**The maximum shift of a host atom and outward shift of the neighbours of point defects in crystals that contain platinum**

Here we turn to 16 point defects in crystals that contain platinum, whose maximum shift of a host atom and outward shift of the neighbours were calculated with MACE-MPA-0. All calculations were made in MACE, and the table below sets out the results.

| crystal | crystal structure | defect | max. shift of a host atom (Å) | mean outward shift of neighbours (Å) |
|---|---|---|---|---|
| PdPtTe2Se2 | Pm | Te-on-Pd antisite, cell of 24 atoms | 0.27 | 0.23 |
| PtTeSe | P3m1 | Se-on-Pt antisite, cell of 27 atoms | 0.26 | 0.21 |
| MnPtSb | half-Heusler | Sb-on-Pt antisite, cell of 24 atoms | 0.23 | 0.18 |
| Ni6Pt2Si3Ge | Pm | Si vacancy (site 2 of 3), cell of 23 atoms | 0.17 | −0.01 |
| ZnCuAgPt | Pmm2 | Ag-on-Zn antisite, cell of 32 atoms | 0.17 | 0.03 |
| Al3CuPt | P3m1 | Al-on-Pt antisite, cell of 30 atoms | 0.15 | 0.03 |
| Al5Ni2Cu2Pt | P3m1 | Al-on-Cu antisite (next to 7 Al, 3 Cu and 1 Pt), cell of 30 atoms | 0.14 | 0.05 |
| NiPtSi2 | Pm | Ni vacancy (site 2 of 3), cell of 23 atoms | 0.10 | −0.03 |
| PtRu2 | Immm | Pt vacancy, cell of 26 atoms | 0.10 | −0.04 |
| ZrTiPt2Sn2 | R3m | Sn vacancy (4-fold site), cell of 23 atoms | 0.09 | 0.02 |
| Al3NiPtRh | P4mm | Ni vacancy, cell of 23 atoms | 0.09 | −0.05 |
| AuPt | P4/mmm | Pt vacancy, cell of 31 atoms | 0.08 | −0.04 |
| Cr3Pt | Pm-3n | Cr-on-Pt antisite, cell of 32 atoms | 0.06 | −0.05 |
| Mn2Ni3Pt3 | P4mm | Ni-on-Pt antisite (next to 4 Mn, 4 Ni and 4 Pt), cell of 32 atoms | 0.05 | −0.04 |
| In2Pt | antifluorite | Pt vacancy, cell of 23 atoms | 0.05 | −0.05 |
| MgNbPt2 | P4/mmm | Nb-on-Mg antisite, cell of 32 atoms | 0.05 | 0.00 |

Crystals with a larger outward shift of the neighbours tend to have a larger maximum shift of a host atom as well, though the rule is not without exceptions. Exceptions exist, and the Nb-on-Mg antisite in MgNbPt2 and the Ni vacancy in Al3NiPtRh provide one. Although the Nb-on-Mg antisite in MgNbPt2 has the larger outward shift of the neighbours of the two, 0.00 Å against −0.05 Å, its maximum shift of a host atom of 0.05 Å is smaller than that of the Ni vacancy in Al3NiPtRh, 0.09 Å.